### A table of crystals of space group P-43m: lattice parameter a and band gap

The table below lists the lattice parameter a and band gap of 11 crystals of space group P-43m, all calculated with PBE+D4 in CP2K.

| crystal | a (Å) | band gap (eV) |
|---|---|---|
| AlGa3P4 | 5.447 | 1.6 |
| Zn4Se3O | 5.409 | 0.3 |
| B4Sb3P | 5.047 | 0.9 |
| Al3BAs4 | 5.459 | 0.6 |
| Hg4Te3Se | 6.489 | 0.0 |
| Cd4SeS3 | 5.955 | 0.9 |
| Ga4AsP3 | 5.505 | 1.3 |
| Al3GaSb4 | 6.154 | 0.5 |
| Al3BN4 | 4.190 | 3.4 |
| AlGa3Sb4 | 6.140 | 0.3 |
| Hg4TeSe3 | 6.296 | 0.0 |

The lattice parameter a and the band gap pull in opposite directions for most of these crystals, a larger lattice parameter a generally coming with a smaller band gap. The trend is not without exceptions. The lattice parameter a of Cd4SeS3 is larger than that of Zn4Se3O, 5.955 Å compared with 5.409 Å, but the band gap of Cd4SeS3 is larger: 0.9 eV against 0.3 eV.